The table below gives the mean nearest-neighbour distance and surface energy of 7 films with (311) faces, all calculated with PBE in GPAW.

```
crystal,crystal structure,film,mean nearest-neighbour distance (Å),surface energy (J/m²)
W(311),bcc,3.8 Å,2.458,3.5
Be2B(311),antifluorite,11.0 Å,1.916,3.0
SrF2(311),fluorite,5.3 Å,2.320,0.9
Au(311),fcc,13.8 Å,2.882,0.9
Ag(311),fcc,12.5 Å,2.880,0.8
Li2Te(311),antifluorite,11.8 Å,2.686,0.5
In(311),fcc,10.1 Å,3.186,0.3
```

Crystals with a larger mean nearest-neighbour distance tend to have a lower surface energy, although the relation is not strict. The tendency does not hold for Au(311) and Li2Te(311). With a mean nearest-neighbour distance of 2.882 Å, Au(311) exceeds Li2Te(311) (2.686 Å), while its surface energy of 0.9 J/m² is higher than the 0.5 J/m² of Li2Te(311). The mean nearest-neighbour distance ranges from 1.916 Å for Be2B(311) to 3.186 Å for In(311).